Comparing maximum zone-centre phonon frequency without LO shift, lattice parameter a and density of states near the Fermi level among crystals of space group P6/mmm

Using CP2K 2026.2 with PBE+D3(BJ), the maximum zone-centre phonon frequency without LO shift, lattice parameter a and density of states near the Fermi level were calculated for 6 crystals of space group P6/mmm, and the results are gathered in the table.

```
crystal	max. phonon at Γ, no LO shift (cm⁻¹)	a (Å)	DOS within 0.2 eV of the Fermi level (states/eV per atom)
SrAu2	128	4.7534	0.32
LiAg2	250	4.6442	0.28
LiCu2	364	4.1573	0.28
LiAu2	217	4.6510	0.26
LiZn2	323	4.3300	0.25
Ag2Bi	137	4.8878	0.39
```

There is a general trend for the density of states near the Fermi level to be higher where the lattice parameter a is larger. LiAu2 does not fit this tendency: its lattice parameter a is larger than that of LiCu2 (4.6510 Å against 4.1573 Å), yet its density of states near the Fermi level is lower (0.26 states/eV per atom against 0.28 states/eV per atom). Of all entries, Ag2Bi shows the highest density of states near the Fermi level, 0.39 states/eV per atom, and LiZn2 the lowest, 0.25 states/eV per atom.